Computed band gaps for crystals of space group Imm2

We computed the band gaps of 7 crystals of space group Imm2 at the r2SCAN+rVV10 level in VASP, and the table gathers the values. We used structures that had previously been relaxed with PBE+D3(BJ). The mean atomic mass needs no calculation beyond the formula of each crystal.

```json
[
  {"crystal": "GaB3P2N2", "band gap (eV)": 1.539, "mean atomic mass (u)": 24},
  {"crystal": "AlB3P2N2", "band gap (eV)": 1.287, "mean atomic mass (u)": 19},
  {"crystal": "W3MoS8", "band gap (eV)": 0.928, "mean atomic mass (u)": 75},
  {"crystal": "InB3P2N2", "band gap (eV)": 0.507, "mean atomic mass (u)": 30},
  {"crystal": "ReWTeSe3", "band gap (eV)": 0.000, "mean atomic mass (u)": 122},
  {"crystal": "TiReMo2S8", "band gap (eV)": 0.000, "mean atomic mass (u)": 57},
  {"crystal": "Re2TeS3", "band gap (eV)": 0.000, "mean atomic mass (u)": 99}
]
```

Along AlB3P2N2 1.287 eV, GaB3P2N2 1.539 eV, InB3P2N2 0.507 eV, in which one element moves down its group, the band gap goes up at some steps and down at others. Broadly, where the mean atomic mass is higher, the band gap is smaller. One departure concerns GaB3P2N2 and AlB3P2N2. With 24 u, GaB3P2N2 has a higher mean atomic mass than AlB3P2N2 with 19 u, but its band gap is larger: 1.539 eV compared with 1.287 eV.